## Crystals that contain tellurium: minimum optical phonon frequency, mean nearest-neighbour distance and maximum zone-centre phonon frequency without LO shift

For 7 crystals that contain tellurium, the minimum optical phonon frequency, mean nearest-neighbour distance and maximum zone-centre phonon frequency without LO shift were calculated with MACE-MPA-0, using MACE 0.3.16, and the results are collected in the following table.

| crystal | structure | min. optical phonon at Γ (cm⁻¹) | mean nearest-neighbour distance (Å) | max. phonon at Γ, no LO shift (cm⁻¹) |
|---|---|---|---|---|
| Si2TeO3 | C2 | 56.97 | 1.7940 | 938.5 |
| Mn3CoTe4 | C2/m | 47.00 | 2.7493 | 155.3 |
| Zr2HfSnTe8 | P2/m | 25.92 | 2.9169 | 169.3 |
| BaZrTe3 | P6_3/mmc | -40.32 | 3.1110 | 183.7 |
| InSbTe2O2 | Cmmm | -60.34 | 2.4953 | 581.1 |
| Ge4PbTe2Se3 | I4mm | -85.28 | 2.7383 | 199.1 |
| Hg4Te2SeS | P2/m | -99.60 | 2.9291 | 134.2 |

In general, the mean nearest-neighbour distance decreases as the maximum zone-centre phonon frequency without LO shift increases, although the correspondence is not strict. BaZrTe3 departs from this tendency. Its maximum zone-centre phonon frequency without LO shift is higher than that of Mn3CoTe4 (183.7 cm⁻¹ against 155.3 cm⁻¹), yet its mean nearest-neighbour distance is larger (3.1110 Å against 2.7493 Å).

Where the table lists a negative phonon frequency, the frequency is in fact imaginary, and the structure cannot be regarded as stable in this form.